The table below collects the calculated maximum atomic spin moment and density of states near the Fermi level of 10 crystals of space group P-3m1, obtained with PBEsol in VASP.

```
crystal   max. spin moment of an atom (μB)  DOS within 0.2 eV of the Fermi level (states/eV per atom)
LuMn2Sb2                             3.401                                                      0.679
Ti4Cr2CN                             2.028                                                      0.688
CrPtTe2                              3.009                                                      0.646
NiRh2                                0.369                                                      1.626
MnFe5                                2.098                                                      1.067
YMn2Sb2                              3.440                                                      0.646
Fe2Co3Pt                             2.648                                                      0.874
NiIr                                 0.046                                                      1.542
LaYFe2O6                             3.369                                                      0.500
MnZnTe2                              3.997                                                      0.537
```

As a rule, the density of states near the Fermi level tends to be lower where the maximum atomic spin moment is larger. Against this tendency, YMn2Sb2 has a larger maximum atomic spin moment than LaYFe2O6 (3.440 μB against 3.369 μB) but a higher density of states near the Fermi level (0.646 states/eV per atom against 0.500 states/eV per atom). At the top of the range in density of states near the Fermi level stands NiRh2 with 1.626 states/eV per atom, while LaYFe2O6, with 0.500 states/eV per atom, sits at the bottom.